## Crystals of space group Imm2: formation energies

Listed below are 10 crystals of space group Imm2 with their formation energies, as obtained from PBE calculations in VASP 6.6.1. The mean atomic mass is not a calculated result but follows directly from the chemical formula.

```
crystal        formation energy (eV/atom)  mean atomic mass (u)
CrGa2B2                              0.22                  42.6
ZrNb2Cr2N5                          −0.91                  45.1
MgCd2SeS2                           −0.86                  65.4
AlIn4B3Sb4As4                        0.20                  81.6
Zn3Te2Se                            −0.53                  88.4
ZnHg2S3                             −0.34                  93.8
HoV4FeSn7                           −0.06                  96.6
Ta3AsP2                             −0.80                 113.3
Cr4CoRu3Pb4                          0.50                 116.6
SnPb4Te2SeS2                        −0.43                 134.6
```

Within this set of crystals, the mean atomic mass cannot be inferred from the formation energy, since no clear connection between the two is present. The highest formation energy in the table is found for Cr4CoRu3Pb4 (0.50 eV/atom), the lowest for ZrNb2Cr2N5 (−0.91 eV/atom).